The table lists 8 gold-doped crystals with their substitution energy, change in volume per atom and distance to the site's neighbours, all calculated with r2SCAN in the unnamed plane-wave code.

```
crystal      crystal structure                      defect  substitution energy (eV)  change in volume (%)  mean distance to neighbours (Å)
Al3Co                   P4/mmm  Au-doped, cell of 32 atoms                     0.866                 1.911                            2.650
CaCu2O3                   Pmmn  Au-doped, cell of 48 atoms                     1.511                 1.403                            2.064
Al4CuPt3                    R3  Au-doped, cell of 32 atoms                    -0.076                 1.141                            2.655
ThOs2Si2                I4/mmm  Au-doped, cell of 25 atoms                     0.816                 0.592                            2.537
AlPt3                   P4/mbm  Au-doped, cell of 32 atoms                     0.561                 0.453                            2.849
YMgAg                    P-62m  Au-doped, cell of 27 atoms                    -1.407                -0.427                            3.017
CuAgHgSiSe4                I-4  Au-doped, cell of 32 atoms                     0.797                -0.908                            2.622
PbTe                 rock salt  Au-doped, cell of 32 atoms                     2.130                -2.381                            3.089
```

Sorted by distance to the site's neighbours, the crystals show no clear pattern in their substitution energies. The substitution energy ranges from -1.407 eV for Au-doped YMgAg up to 2.130 eV for Au-doped PbTe. The defects are neutral, and their energies are for atoms exchanged with the pure elements.